### Table of minimum direct gaps for crystals of two elements

Here are minimum direct gaps for 9 crystals of two elements. The calculations used r2SCAN+rVV10 and were carried out in VASP. Geometries were taken from a PBEsol relaxation done beforehand. The mean atomic mass follows directly from the formula of each crystal.

| crystal | structure | minimum direct gap (eV) | mean atomic mass (u) |
|---|---|---|---|
| Ge3N4 | P6_3/m | 2.68 | 39.13 |
| SnO2 | P3_121 | 2.26 | 50.24 |
| Cs2S3 | Cmc2_1 | 1.70 | 72.40 |
| ZnO | wurtzite | 1.18 | 40.69 |
| PbTe | rock salt | 0.96 | 167.40 |
| In2O3 | R-3c | 1.84 | 55.53 |
| GeO2 | P3_121 | 4.03 | 34.88 |
| SiO2 | P3_121 | 6.65 | 20.03 |
| CsO | P-62m | 2.41 | 74.45 |

The minimum direct gap ranges from 0.96 eV for PbTe to 6.65 eV for SiO2. Crystals with a larger minimum direct gap mostly have a lower mean atomic mass.

CsO and ZnO are one exception to this. The minimum direct gap of CsO is larger (2.41 eV against 1.18 eV). Its mean atomic mass is higher (74.45 u against 40.69 u). The series SiO2 6.65 eV, GeO2 4.03 eV, SnO2 2.26 eV replaces one element by the next one down its group. Each step lowers the minimum direct gap.